The table lists 10 films that contain oxygen together with their mean nearest-neighbour distance and surface energy. All values were calculated with MACE-MPA-0 in MACE.

| crystal | crystal structure | film | mean nearest-neighbour distance (Å) | surface energy (J/m²) |
|---|---|---|---|---|
| TaAgO3(11-20) | R-3c | 11.0 Å | 1.999 | 0.6 |
| Ca4P2O(100) | I4/mmm | 4.5 Å | 2.545 | 0.7 |
| HfTiO4(001) | C2/m | 14.5 Å | 1.946 | 0.8 |
| Sr2HfTiO6(100) | I4/m | 5.6 Å | 2.022 | 0.9 |
| AlPO4(001) | P2_1 | 13.5 Å | 1.575 | 1.0 |
| AlGaO3(0001) | R-3 | 8.8 Å | 1.870 | 1.0 |
| In2O3(0001) | R-3c | 7.2 Å | 2.092 | 1.1 |
| ThSiO4(110) | I4_1/amd | 12.6 Å | 1.774 | 1.1 |
| LiGaPb2O6(10-10) | P-31m | 4.7 Å | 1.968 | 1.2 |
| Ti2O(10-10) | CdI2 type | 12.9 Å | 2.112 | 2.1 |

The highest surface energy in this set belongs to Ti2O(10-10), and the lowest surface energy belongs to TaAgO3(11-20). Their values are 2.1 J/m² and 0.6 J/m². The mean nearest-neighbour distance does not follow the surface energy in any obvious way. Neither one rises or falls with the other across the table.